**Computed density of states near the Fermi level, work function, maximum atomic spin moment and mean nearest-neighbour distance for films with (100) faces**

This brief records the density of states near the Fermi level, work function, maximum atomic spin moment and mean nearest-neighbour distance calculated for 11 films with (100) faces. All values came from PBE calculations run in VASP 6.6.1.

```
crystal       crystal structure    film  DOS within 0.2 eV of the Fermi level (states/eV per atom)  work function (eV)  max. spin moment of an atom (μB)  mean nearest-neighbour distance (Å)
CrO2(100)              P4_2/mnm   6.7 Å                                                      0.428               6.143                               2.4                               1.8388
TiVO4(100)                 Cmmm   9.8 Å                                                      0.332               5.957                               1.0                               1.8689
FeNi(100)                  C2/m  12.3 Å                                                      1.034               4.873                               2.8                               2.4556
Ni5Ag2(100)                C2/m  10.2 Å                                                      1.338               4.695                               0.7                               2.4587
YFeAsS(100)              P4/nmm   8.9 Å                                                      0.444               4.503                               2.1                               2.4713
AlCo2Ni(100)             I4/mmm   7.1 Å                                                      1.278               4.488                               1.5                               2.4400
MoO2(100)              P4_2/mnm   4.7 Å                                                      0.719               4.362                               1.3                               1.9105
FeCoPd(100)                I4mm   7.0 Å                                                      0.942               4.332                               3.0                               2.4192
AlCo(100)                  Pmmn   5.4 Å                                                      0.666               4.317                               1.2                               2.3491
NbCr3C4(100)               C2/m   9.6 Å                                                      0.674               3.950                               1.5                               1.9350
CaMnSi(100)              P4/nmm   5.9 Å                                                      0.696               3.158                               2.4                               2.5643
```

Sorting by the mean nearest-neighbour distance did not bring the maximum atomic spin moment into any clear order here. Of all entries, FeCoPd(100) gave the largest maximum atomic spin moment (3.0 μB) and Ni5Ag2(100) the smallest (0.7 μB).